## On the elastic constant C44, elastic constant C33 and shear modulus of crystals of space group P3m1 that contain oxygen

Calculations with PET-OMat-S in UPET provide the elastic constant C44, elastic constant C33 and shear modulus of 12 crystals of space group P3m1 that contain oxygen, which are set out in the table below. Unlike the other columns, the mean atomic mass is not calculated but simply follows from the formula of each crystal.

| crystal | C44 (GPa) | mean atomic mass (u) | C33 (GPa) | shear modulus (GPa) |
|---|---|---|---|---|
| Mg4SiGeO8 | 68.3 | 23.28 | 316.99 | 57.3 |
| MgCoO2 | 36.8 | 28.81 | 146.82 | 35.7 |
| Ca2MgCdO4 | 55.9 | 35.11 | 174.81 | 32.2 |
| ZnCoO2 | 32.2 | 39.08 | 197.18 | 35.2 |
| Zn5NiO6 | 33.3 | 40.13 | 176.28 | 34.2 |
| Zn5CoO6 | 37.2 | 40.15 | 197.88 | 40.5 |
| Zn5CuO6 | 33.0 | 40.54 | 194.79 | 38.6 |
| MgCdCu2O4 | 20.1 | 40.98 | 189.69 | 25.4 |
| Zn2CdCuO4 | 23.6 | 46.34 | 175.35 | 27.6 |
| CdCu2O3 | 8.5 | 47.92 | 175.99 | 14.9 |
| Zn3Cd2CuO6 | 24.3 | 48.38 | 171.20 | 27.7 |
| MnZnCd2O4 | 22.6 | 51.14 | 148.44 | 24.8 |

On the whole, crystals with a higher shear modulus also tend to have a higher elastic constant C44, although the tendency is not without exceptions. An exception can be seen in Zn5CuO6 compared with Ca2MgCdO4, since Zn5CuO6 has a higher shear modulus (38.6 GPa as opposed to 32.2 GPa) but a lower elastic constant C44 (33.0 GPa as opposed to 55.9 GPa). Within this set, Mg4SiGeO8 has the highest elastic constant C44, at 68.3 GPa, whereas CdCu2O3 has the lowest elastic constant C44, at 8.5 GPa.